## Survey of density and mean nearest-neighbour distance across crystals of space group P-3m1

This table gives the density and mean nearest-neighbour distance of 10 crystals of space group P-3m1. The values are results of calculations with EAM in LAMMPS.

| crystal | density (g/cm³) | mean nearest-neighbour distance (Å) |
|---|---|---|
| PdPt | 16.76 | 2.731 |
| TiTaW2 | 14.80 | 2.751 |
| Ta3Cu2 | 13.70 | 2.573 |
| Fe3Co2Pt | 11.59 | 2.440 |
| Fe3Co2Pd | 9.08 | 2.466 |
| NiCu | 8.81 | 2.510 |
| Fe3Co2Ni | 8.34 | 2.454 |
| AlFe2Co3 | 7.36 | 2.435 |
| AlCu3 | 6.96 | 2.570 |
| MgAl2 | 2.36 | 2.895 |

Of all entries, MgAl2 has the largest mean nearest-neighbour distance (2.895 Å). At the other end stands AlFe2Co3, with 2.435 Å. No clear connection between the density and the mean nearest-neighbour distance can be seen here. A single element changes in the series Fe3Co2Ni 2.454 Å, Fe3Co2Pd 2.466 Å, Fe3Co2Pt 2.440 Å, each time to the one below it. The mean nearest-neighbour distance rises at some steps and falls at others.